## Data set of crystals of space group P-3m1 with volume per atom, elastic constant C33 and elastic constant C44

Listed below are the volume per atom, elastic constant C33 and elastic constant C44 of 9 crystals of space group P-3m1, as calculated with rVV10 in the unnamed code.

```json
[
  {"crystal": "CrGa2S4", "volume per atom (Å³)": 20.81, "C33 (GPa)": 62, "C44 (GPa)": 3.7},
  {"crystal": "Co2CCl2", "volume per atom (Å³)": 13.94, "C33 (GPa)": 62, "C44 (GPa)": 7.1},
  {"crystal": "CdGe2Cl6", "volume per atom (Å³)": 25.75, "C33 (GPa)": 26, "C44 (GPa)": 7.3},
  {"crystal": "MnGa2S4", "volume per atom (Å³)": 21.26, "C33 (GPa)": 59, "C44 (GPa)": 11.3},
  {"crystal": "In2Ge2Te5", "volume per atom (Å³)": 30.80, "C33 (GPa)": 42, "C44 (GPa)": 12.4},
  {"crystal": "Zr2Te3Se", "volume per atom (Å³)": 30.19, "C33 (GPa)": 41, "C44 (GPa)": 13.2},
  {"crystal": "Sc4GeTe7", "volume per atom (Å³)": 30.31, "C33 (GPa)": 49, "C44 (GPa)": 13.9},
  {"crystal": "MoTeSe", "volume per atom (Å³)": 23.90, "C33 (GPa)": 52, "C44 (GPa)": 14.0},
  {"crystal": "Sc2Ge2Se5", "volume per atom (Å³)": 24.38, "C33 (GPa)": 61, "C44 (GPa)": 15.0}
]
```

At the top end of the volume per atom range stands In2Ge2Te5 with 30.80 Å³. The bottom end is Co2CCl2 with 13.94 Å³. Crystals with a higher elastic constant C33 mostly have a smaller volume per atom, though not every pair follows this. Against this tendency, In2Ge2Te5 has a higher elastic constant C33 than CdGe2Cl6 (42 GPa against 26 GPa) but a larger volume per atom (30.80 Å³ against 25.75 Å³). Averaged over the 4 crystals that contain tellurium, the volume per atom is 28.80 Å³, against 21.23 Å³ for the rest.